## Point defects in crystals that contain titanium: calculated distance to the site's neighbours, substitution energy and change in volume per atom

For 14 point defects in crystals that contain titanium, distance to the site's neighbours, substitution energy and change in volume per atom were computed using SevenNet-0 in SevenNet, and the results are collected below.

```
crystal      crystal structure                      defect  mean distance to neighbours (Å)  substitution energy (eV)  change in volume (%)
HfTiO4                   I-4m2   N-doped, cell of 30 atoms                             1.98                     4.698                  0.40
Ti3Al2Mo3C4               P3m1  Fe-doped, cell of 48 atoms                             1.99                     0.591                 -1.01
TiSiC2                    P3m1  Nb-doped, cell of 32 atoms                             2.07                     0.552                  0.68
Ti6C5N                    C2/m   O-doped, cell of 36 atoms                             2.20                    -4.024                 -0.33
Hf2Ti2C3N                 R-3m  Nb-doped, cell of 32 atoms                             2.23                     0.379                  0.55
Ti4CN3                   Pm-3m   F-doped, cell of 32 atoms                             2.25                    -1.636                  0.97
TiN                  rock salt  Gd-doped, cell of 32 atoms                             2.28                     1.866                  3.22
TiB2                    P6/mmm  Mn-doped, cell of 54 atoms                             2.33                     2.226                 -0.91
TiB                       Pnma  Nb-doped, cell of 32 atoms                             2.42                     0.136                  0.62
ZrHf2TiO8                P-42m  La-doped, cell of 48 atoms                             2.44                     1.446                  3.06
Ti9WGe6                   Amm2  Al-doped, cell of 32 atoms                             2.75                     0.983                  0.30
Sr3Ti2O7                I4/mmm  Ca-doped, cell of 48 atoms                             2.76                     0.310                 -0.46
TiAl3               Cu3Au type  Sn-doped, cell of 32 atoms                             2.89                     0.501                  1.43
Ti2NbAs2C                 P3m1  Bi-doped, cell of 24 atoms                             2.89                     3.431                  5.13
```

Of all entries, N-doped HfTiO4 has the highest substitution energy (4.698 eV) and O-doped Ti6C5N the lowest (-4.024 eV). For these entries, change in volume per atom and substitution energy appear unrelated. Splitting the table, the 4 crystals that contain nitrogen give a mean substitution energy of -0.854 eV, and the remaining ones 1.487 eV.

All defects here are neutral, and energies refer to atoms exchanged with the pure elements.